I calculated the defect formation energy and maximum gap near the Fermi level of 9 selenium vacancies with r2SCAN in the unnamed plane-wave code and list the results in the table below.

```
crystal      crystal structure                                                defect  defect formation energy (eV)  max. gap near the Fermi level (eV)
SrSe                 rock salt                          Se vacancy, cell of 31 atoms                           5.2                               2.125
TaCu3Se4                 P-43m                          Se vacancy, cell of 31 atoms                           4.1                               1.517
Zn5TeSe3S                 Imm2            Se vacancy (site 2 of 3), cell of 29 atoms                           4.0                               1.804
Mo5Te2Se8                    –     Se vacancy (site 7 of 8), sheet, cell of 29 atoms                           2.9                               0.869
MgSn2Pb2Se5               Imm2  Se vacancy (next to 4 Pb and 2 Sn), cell of 29 atoms                           2.2                               0.532
Cd3HgTe2SeS                 Cm                          Se vacancy, cell of 31 atoms                           2.1                               0.996
KFeSe2                    C2/c                          Se vacancy, cell of 31 atoms                           2.0                               1.026
Sn2SeS3                      –                   Se vacancy, sheet, cell of 35 atoms                           1.7                               0.925
LiAsSe2                   C2/m            Se vacancy (6-fold site), cell of 31 atoms                           0.9                               0.355
```

A larger maximum gap near the Fermi level mostly goes along with a higher defect formation energy in this set. Compare the Se vacancy in KFeSe2 and the Se vacancy in Mo5Te2Se8. The maximum gap near the Fermi level of the Se vacancy in KFeSe2 is larger (1.026 eV against 0.869 eV), but its defect formation energy is lower (2.0 eV against 2.9 eV), contrary to the tendency. I find the largest maximum gap near the Fermi level for the Se vacancy in SrSe and the smallest for the Se vacancy in LiAsSe2, at 2.125 eV and 0.355 eV respectively. Defect energies are given for neutral defects, with atoms exchanged with the pure elements.